For 17 crystals that contain oxygen, the table gives the band gaps. The values come from calculations with PBEsol+D3(BJ), carried out in VASP. The crystal structures had been relaxed beforehand with a different method, PBEsol. The mean atomic mass is not a result of the calculations. It follows directly from the formula.

| crystal | structure | mean atomic mass (u) | band gap (eV) |
|---|---|---|---|
| InCu3O2 | R-3m | 56.24 | 0.0 |
| ZnCuO2 | Pmma | 40.23 | 0.0 |
| Sr2CuO3 | Immm | 47.80 | 0.0 |
| Ca3SiO | Imma | 32.86 | 0.0 |
| InAu3O2 | Pmma | 122.95 | 0.0 |
| Cu2O | Pn-3m | 47.70 | 0.6 |
| MgZn4O5 | R3m | 36.58 | 0.9 |
| LaSO | Cmce | 62.32 | 1.4 |
| Ca3BiPO8 | R3m | 37.55 | 1.5 |
| SnO2 | P3_121 | 50.24 | 1.8 |
| Ga2O3 | C2/m | 37.49 | 2.2 |
| Mg3Zn2O5 | Immm | 28.37 | 2.2 |
| Ca3SbPO8 | R3m | 30.84 | 3.2 |
| SiGeO4 | P321 | 27.45 | 3.6 |
| Ca3AsPO8 | R3m | 27.24 | 4.3 |
| SiO2 | C222_1 | 20.03 | 5.5 |
| CsHSO4 | P2_1/c | 32.85 | 5.6 |

Down the group, the band gap decreases without interruption: Ca3AsPO8 4.3 eV, Ca3SbPO8 3.2 eV, Ca3BiPO8 1.5 eV. Crystals with a larger band gap tend to have a lower mean atomic mass.

Compare SnO2 with Ca3SiO. The band gap is 1.8 eV for SnO2 and 0.0 eV for Ca3SiO. The mean atomic mass, however, is 50.24 u for SnO2 and 32.86 u for Ca3SiO, so it is higher for SnO2. The tendency also fails for LaSO and ZnCuO2. The band gap is larger for LaSO (1.4 eV) than for ZnCuO2 (0.0 eV). The mean atomic mass, by contrast, is higher for LaSO (62.32 u) than for ZnCuO2 (40.23 u). The 4 crystals that contain copper have a mean band gap of 0.1 eV. The others average 2.5 eV.